**Results for crystals of four elements: formation energy and volume per atom**

For 10 crystals of four elements, the formation energy and volume per atom were calculated with SIESTA at the WC level. The results are given in the table.

```
crystal             formation energy (eV/atom)  volume per atom (Å³)
Sr2TiVO6 (P4/mmm)                        -3.22                11.532
La2TiBiO6 (P4/mmm)                       -2.51                14.739
BaBiClO2 (Cmcm)                          -2.14                21.629
Ba2PdPbO4 (I4/mmm)                       -1.85                17.282
KZn4AsO3 (P-6m2)                         -0.99                16.272
K2Na2AsCl (Pmn2_1)                       -0.95                29.272
AlGaCu2S4 (I-4)                          -0.74                18.526
Nb6AlSiC4 (P-6m2)                        -0.66                13.095
Ta2Cu2P3Cl3 (Amm2)                       -0.52                17.167
In2NiCu2Au (P3m1)                        -0.03                15.300
```

The volume per atom and the formation energy appear to be unrelated within this set. When the crystals are divided according to whether they contain chlorine, mean volumes per atom of 22.689 Å³ (for the 3 that do) and 15.249 Å³ (for the others) are found. The possibility of making all of these crystals is not shown by these calculations, and some of the crystals exist only on paper.